### Computed shear modulus and maximum zone-centre phonon frequency without LO shift of crystals that contain cadmium

We look at 16 crystals that contain cadmium in this table. The shear modulus and maximum zone-centre phonon frequency without LO shift were calculated with Stillinger-Weber, using LAMMPS.

```
crystal        structure  shear modulus (GPa)  max. phonon at Γ, no LO shift (cm⁻¹)
Zn5Cd2S7             R3m                   33                                 459.6
Zn4Cd4Te7S            Cm                   23                                 391.0
CdS          zinc blende                   42                                 383.0
Cd7HgSe2S6            Cm                   36                                 372.9
Cd6Te2SeS3          Pmm2                   29                                 371.5
Cd2SeS             P-4m2                   36                                 368.1
Cd2TeS             P-4m2                   26                                 362.4
Cd5HgSe3S3            Cm                   33                                 361.9
Cd4TeSeS2             Cm                   31                                 360.5
Cd6Te3SeS2            Cm                   26                                 353.9
Cd4Te3S             Pmm2                   23                                 346.2
ZnCdSe2             P3m1                   30                                 317.9
Zn2Cd3HgSe6           Cm                   29                                 309.1
Zn3CdHgTe5            Cm                   19                                 269.3
Zn3CdHg2Te6           Cm                   19                                 269.1
ZnCd2Hg3Te6           Cm                   17                                 250.6
```

The highest maximum zone-centre phonon frequency without LO shift belongs to Zn5Cd2S7 (459.6 cm⁻¹). The lowest maximum zone-centre phonon frequency without LO shift belongs to ZnCd2Hg3Te6 (250.6 cm⁻¹). Compare the shear modulus with the maximum zone-centre phonon frequency without LO shift. On the whole, a higher shear modulus comes with a higher maximum zone-centre phonon frequency without LO shift. The tendency does not always hold. For Cd4TeSeS2 the shear modulus is 31 GPa, for Zn4Cd4Te7S it is 23 GPa. The maximum zone-centre phonon frequency without LO shift of Cd4TeSeS2 is 360.5 cm⁻¹, which is lower than the 391.0 cm⁻¹ of Zn4Cd4Te7S. The mean maximum zone-centre phonon frequency without LO shift is 375.5 cm⁻¹ for the 11 crystals that contain sulfur. It is 283.2 cm⁻¹ for all the others.

These results say nothing about whether each crystal can be made. Some of them exist only on paper.